### Crystals that contain sodium: effective electron mass and band gap

Using VASP and r2SCAN, the effective electron mass and band gap were calculated for 8 crystals that contain sodium, as listed in the table below. All calculations start from structures that had already been relaxed with PBEsol.

```
crystal	structure	electron mass (mₑ)	band gap (eV)
Na4Ag4Te2SeS	I4mm	0.13	0.7
NaLaMg4Sb4	P2/m	0.36	0.8
KNa4LiSb2	R-3m	0.14	0.8
Na9Sb2P	Immm	0.12	1.2
NaLaSn2O6	P4/mmm	0.25	2.4
NaLiO2	Cmcm	1.07	2.7
Na2ZnSiO4	C222_1	0.43	3.8
Na2SO4	Fddd	0.52	5.8
```

The largest band gap belongs to Na2SO4, and the smallest to Na4Ag4Te2SeS. A larger band gap tends to come with a larger effective electron mass in this table. It does not hold for Na9Sb2P and NaLaMg4Sb4. Here the crystal with the larger band gap, Na9Sb2P (1.2 eV against 0.8 eV), is also the one whose effective electron mass is smaller (0.12 mₑ against 0.36 mₑ). On average, the band gap comes to 3.7 eV for the 4 crystals that contain oxygen and to 0.9 eV for the remaining ones.